For 6 crystals of space group P4/mmm that contain iridium, the Young's modulus, basal-plane Drude plasma energy and transverse speed of sound given below were obtained from PBE calculations performed in VASP.

```
crystal   Young's modulus (GPa)  basal-plane Drude plasma energy (eV)  transverse speed of sound (km/s)
Al3RhIr2                  277.4                                  4.29                               3.1
Al2RhIr                   250.1                                  4.56                               3.0
AlCo2Ir                   234.4                                  5.15                               2.8
NiIr                      337.2                                  7.39                               2.8
PdIr                      298.9                                  7.51                               2.6
PtIr                      329.2                                  8.13                               2.4
```

Crystals with a higher transverse speed of sound tend to have a lower basal-plane Drude plasma energy. The lowest basal-plane Drude plasma energy in the table is that of Al3RhIr2 (4.29 eV), and the highest basal-plane Drude plasma energy is that of PtIr (8.13 eV). The mean basal-plane Drude plasma energy is 4.67 eV among the 3 crystals that contain aluminium and 7.68 eV among the remainder. The basal-plane Drude plasma energy increases monotonically along NiIr 7.39 eV, PdIr 7.51 eV, PtIr 8.13 eV, a series in which a single element is replaced by the next one down its group.